### Crystals that contain oxygen: densities

This table holds calculated densities for 14 crystals that contain oxygen. The calculations used PBE as implemented in VASP. The column of mean atomic mass comes from the chemical formula alone.

| crystal | mean atomic mass (u) | density (g/cm³) |
|---|---|---|
| Ir3O (P6_3/mmc) | 148.2 | 18.02 |
| Tb4WO (P6/mmm) | 139.3 | 10.26 |
| FeIrO (P-6m2) | 88.0 | 11.74 |
| Fe2PbO (P4/nmm) | 83.7 | 9.18 |
| In2TeO2 (P-3m1) | 77.8 | 7.05 |
| Zr2O (cubic Laves) | 66.1 | 5.62 |
| La2SnO4 (I4/mmm) | 65.8 | 6.57 |
| CdBiO4 (F-43m) | 64.2 | 8.43 |
| ZnCd3O4 (P-43m) | 58.3 | 6.14 |
| HfOF2 (P4/mmm) | 58.1 | 7.83 |
| TaAlO3 (P-1) | 51.2 | 8.20 |
| MgSnO2 (P4_2/mmc) | 43.8 | 3.09 |
| MgZr2O3 (Fmmm) | 42.5 | 3.65 |
| MgZn2O3 (C2/m) | 33.8 | 5.37 |

In most cases, the mean atomic mass is higher where the density is higher. TaAlO3 has a higher density than Zr2O (8.20 g/cm³ against 5.62 g/cm³). Its mean atomic mass is nevertheless lower: 51.2 u against 66.1 u.

Zr2O has heavier atoms than TaAlO3 and is still less dense. Its volume per atom is 19.5 Å³, that of TaAlO3 10.4 Å³, and this settles it. CdBiO4 compared with In2TeO2 is an exception too. Although the density of CdBiO4 is higher (8.43 g/cm³ against 7.05 g/cm³), its mean atomic mass is lower: 64.2 u against 77.8 u. Why In2TeO2 is less dense than CdBiO4 despite heavier atoms: they take up more room (18.3 Å³ per atom against 12.7 Å³).